Crystals of space group I4/mmm that contain germanium and their calculated lattice parameter a and maximum zone-centre phonon frequency without LO shift

Listed here are 9 crystals of space group I4/mmm that contain germanium together with their lattice parameter a and maximum zone-centre phonon frequency without LO shift, which were computed with r2SCAN using the unnamed code.

| crystal | a (Å) | max. phonon at Γ, no LO shift (cm⁻¹) |
|---|---|---|
| LaPd2Ge2 | 4.3881 | 218 |
| LaNi2Ge2 | 4.1842 | 235 |
| ThNi2Ge2 | 4.1631 | 249 |
| Ba2GeO4 | 3.9926 | 535 |
| LuNi2Ge2 | 3.9882 | 268 |
| TiGe3 | 3.8136 | 214 |
| NbGe2 | 3.3868 | 214 |
| ReGe2 | 3.2893 | 256 |
| Ru2Ge3 | 3.2121 | 250 |

Across these entries, the maximum zone-centre phonon frequency without LO shift does not follow the lattice parameter a in any recognizable way. Ba2GeO4 and LuNi2Ge2 have nearly the same lattice parameter a, 3.9926 Å and 3.9882 Å, but clearly different values of the maximum zone-centre phonon frequency without LO shift, 535 cm⁻¹ and 268 cm⁻¹.